# Computed elastic constant C11, elastic constant C44 and maximum zone-centre phonon frequency without LO shift: crystals that contain scandium

For 11 crystals that contain scandium, the elastic constant C11, elastic constant C44 and maximum zone-centre phonon frequency without LO shift were calculated with PET-OMAD-S+D3(BJ). The calculations were run in UPET, and the results are collected in the table.

| crystal | structure | C11 (GPa) | C44 (GPa) | max. phonon at Γ, no LO shift (cm⁻¹) |
|---|---|---|---|---|
| ScBi2SbS6 | R3m | 91 | 27 | 330.65 |
| ScGa5N6 | P3m1 | 303 | 55 | 727.42 |
| YScGaN3 | P3m1 | 349 | 85 | 639.53 |
| ScInN2 | R-3m | 391 | 94 | 591.08 |
| ScAl2GaN4 | P-42m | 245 | 98 | 708.21 |
| YSc2InN4 | I-4m2 | 354 | 127 | 531.84 |
| Sc6GaN7 | R-3m | 437 | 127 | 676.84 |
| YSc2N3 | I4/mmm | 396 | 144 | 617.25 |
| Y3Sc2N5 | R-3m | 354 | 147 | 614.09 |
| YSc2N3 | P-3m1 | 397 | 163 | 650.45 |
| Sc6AlN7 | R-3m | 457 | 166 | 692.06 |

A tendency can be seen for the elastic constant C11 to be higher in crystals whose elastic constant C44 is higher. Y3Sc2N5 and Sc6GaN7 go against this. Although the elastic constant C44 of Y3Sc2N5 (147 GPa) is higher than that of Sc6GaN7 (127 GPa), a lower elastic constant C11 is obtained for Y3Sc2N5: 354 GPa against 437 GPa. Another exception is given by ScAl2GaN4 and YScGaN3. The higher elastic constant C44 is found for ScAl2GaN4 (98 GPa against 85 GPa), but its elastic constant C11 of 245 GPa is lower than the 349 GPa of YScGaN3.

It should be kept in mind that some of these crystals exist only on paper. Calculations of this kind do not establish whether they can be made.